Below are the surface energy and minimum direct gap of 12 films with (11-20) faces. None of these values is measured: each was calculated with PBE, using the unnamed plane-wave code.

```json
[
  {"crystal": "MgO(11-20)", "crystal structure": "wurtzite", "film": "8.3 Å", "surface energy (J/m²)": 1.3, "minimum direct gap (eV)": 3.00},
  {"crystal": "Al2TeC(11-20)", "crystal structure": "R3m", "film": "9.0 Å", "surface energy (J/m²)": 0.4, "minimum direct gap (eV)": 0.64},
  {"crystal": "Li2NbBiO6(11-20)", "crystal structure": "R-3", "film": "7.9 Å", "surface energy (J/m²)": 0.9, "minimum direct gap (eV)": 1.01},
  {"crystal": "AlN(11-20)", "crystal structure": "P6_3/mmc", "film": "8.3 Å", "surface energy (J/m²)": 2.0, "minimum direct gap (eV)": 1.98},
  {"crystal": "Mg3ZnO4(11-20)", "crystal structure": "R-3m", "film": "4.5 Å", "surface energy (J/m²)": 2.0, "minimum direct gap (eV)": 0.64},
  {"crystal": "In2PN(11-20)", "crystal structure": "P3m1", "film": "5.8 Å", "surface energy (J/m²)": 0.5, "minimum direct gap (eV)": 0.63},
  {"crystal": "AlGaBAs3(11-20)", "crystal structure": "P3m1", "film": "7.7 Å", "surface energy (J/m²)": 0.5, "minimum direct gap (eV)": 0.99},
  {"crystal": "Ga2S3(11-20)", "crystal structure": "R-3c", "film": "6.2 Å", "surface energy (J/m²)": 0.2, "minimum direct gap (eV)": 1.20},
  {"crystal": "Al2CS(11-20)", "crystal structure": "R3m", "film": "10.4 Å", "surface energy (J/m²)": 1.1, "minimum direct gap (eV)": 0.96},
  {"crystal": "InBPN(11-20)", "crystal structure": "P3m1", "film": "10.1 Å", "surface energy (J/m²)": 0.6, "minimum direct gap (eV)": 0.31},
  {"crystal": "Cd5Te4Se(11-20)", "crystal structure": "R3m", "film": "6.9 Å", "surface energy (J/m²)": 0.2, "minimum direct gap (eV)": 1.43},
  {"crystal": "GaIn3As4(11-20)", "crystal structure": "R3m", "film": "4.3 Å", "surface energy (J/m²)": 0.4, "minimum direct gap (eV)": 1.62}
]
```

Knowing the minimum direct gap of a crystal in this table tells us little about its surface energy. The mean surface energy is 1.4 J/m² among the 3 crystals that contain oxygen and 0.7 J/m² among the remainder.